# Mean nearest-neighbour distance and minimum optical phonon frequency of crystals of space group R32 that contain oxygen from calculation

Below are 14 crystals of space group R32 that contain oxygen. Their mean nearest-neighbour distance and minimum optical phonon frequency come from SevenNet-0 calculations carried out in SevenNet.

| crystal | mean nearest-neighbour distance (Å) | min. optical phonon at Γ (cm⁻¹) |
|---|---|---|
| CeGa2PbO6 | 2.0734 | −106 |
| LaLuAl2O6 | 1.9908 | −128 |
| CeIn2PbO6 | 2.1851 | −148 |
| Ti2SnPbO6 | 2.1049 | −190 |
| YTlO3 | 2.2566 | 95 |
| AlInO3 | 1.9913 | 140 |
| LaLu2YO6 | 2.2037 | −169 |
| LaSc2SbO6 | 2.1469 | −129 |
| CaAl2SnO6 | 1.9527 | −201 |
| ZrAl2PbO6 | 1.9868 | −219 |
| CdSnO3 | 2.1406 | 78 |
| YAlO3 | 2.0259 | 144 |
| SrSc2HfO6 | 2.0531 | −216 |
| LaLuSc2O6 | 2.1291 | −158 |

The mean nearest-neighbour distance ranges from 1.9527 Å for CaAl2SnO6 to 2.2566 Å for YTlO3. Sorting the crystals by mean nearest-neighbour distance gives no clear pattern in their minimum optical phonon frequency. Although the mean nearest-neighbour distance of LaSc2SbO6 (2.1469 Å) is close to that of CdSnO3 (2.1406 Å), their minimum optical phonon frequencies differ clearly: −129 cm⁻¹ against 78 cm⁻¹.

Some frequencies in this table are negative. A negative entry marks an imaginary frequency, so the structure is not stable as given. Calculations of this kind do not show whether all of these crystals can be made. Some of them exist only on paper.